**Table of formation energy and product of resistivity and mean free path for crystals of space group Immm that contain sulfur**

The table below lists the formation energy and product of resistivity and mean free path of 6 crystals of space group Immm that contain sulfur, calculated with PBEsol in VASP.

| crystal | formation energy (eV/atom) | resistivity × mean free path (×10⁻¹⁶ Ω m²) |
|---|---|---|
| Sc2MnS3 | −1.490 | 12.37 |
| LaSc2S3 | −1.998 | 11.01 |
| ScMn2S3 | −0.994 | 17.09 |
| Y3SeS2 | −2.037 | 12.04 |
| Y3Se2S | −1.948 | 13.59 |
| La2ScS3 | −2.087 | 11.36 |

The product of resistivity and mean free path and the formation energy broadly follow each other in this table: where one is larger, the other is mostly higher. An example that does not fit is Y3SeS2, whose product of resistivity and mean free path (12.04 ×10⁻¹⁶ Ω m²) is larger than that of LaSc2S3 (11.01 ×10⁻¹⁶ Ω m²), although its formation energy (−2.037 eV/atom) is lower than that of LaSc2S3 (−1.998 eV/atom).